### Crystals of space group P-4m2: band gaps

Calculated band gaps are given for 14 crystals of space group P-4m2. The calculations used HSE06 and were run in VASP 6.6.1. The input structures were relaxed with r2SCAN prior to this work. Unlike the other columns, the mean atomic mass is obtained from the formula and not computed.

```
crystal      band gap (eV)  mean atomic mass (u)
ZrTi3O8              3.504                  30.2
ScNbO4               3.334                  33.6
ZrTiO4               3.927                  33.8
InB3P4               0.664                  33.9
ZnBeS2               4.131                  34.6
InBN2                1.989                  38.4
HfTiO4               3.945                  48.4
HfVW2O8              0.000                  60.4
ZrTi3Se8             0.000                  72.2
GaAgSe2              0.930                  83.9
In3CuSb2S2           0.202                  89.5
GaInBiAs             0.000                 117.1
TlCuTe2              0.000                 130.8
AgBi3As2Te2          0.000                 142.5
```

Crystals with a higher mean atomic mass tend to have a smaller band gap, though not in every case. A counterexample is ZnBeS2 against ZrTi3O8: its mean atomic mass is higher (34.6 u against 30.2 u), but its band gap of 4.131 eV is larger than the 3.504 eV of ZrTi3O8. Another case: with mean atomic mass values of 48.4 u for HfTiO4 and 33.6 u for ScNbO4, HfTiO4 has the higher mean atomic mass, while its band gap of 3.945 eV is larger than the value of 3.334 eV found for ScNbO4. Splitting the table by whether the crystals contain oxygen gives mean band gaps of 2.942 eV for those 5 crystals and 0.880 eV for the others. With almost equal mean atomic masses, 33.6 u for ScNbO4 and 33.9 u for InB3P4, the two crystals differ clearly in band gap, at 3.334 eV and 0.664 eV.